# Volume per atom and electron mean free path at 300 K for a set of crystals of space group Pmc2_1

We calculate the volume per atom and electron mean free path at 300 K of 8 crystals of space group Pmc2_1. We use r2SCAN and run the calculations in the unnamed code. The table below shows the results.

| crystal | volume per atom (Å³) | electron mean free path at 300 K (nm) |
|---|---|---|
| CoPtSi2 | 13.181 | 9.3 |
| NiPdGe2 | 14.704 | 10.5 |
| NiPtGe2 | 14.854 | 9.6 |
| CoNiGe2 | 13.084 | 7.1 |
| PtIrSi2 | 14.632 | 11.3 |
| NiPtSi2 | 13.458 | 10.6 |
| NiPdSi2 | 13.318 | 10.6 |
| PdPtSi2 | 14.925 | 8.1 |

The volume per atom ranges from 13.084 Å³ for CoNiGe2 to 14.925 Å³ for PdPtSi2. Compare the volume per atom with the electron mean free path at 300 K. No clear trend links them in this set.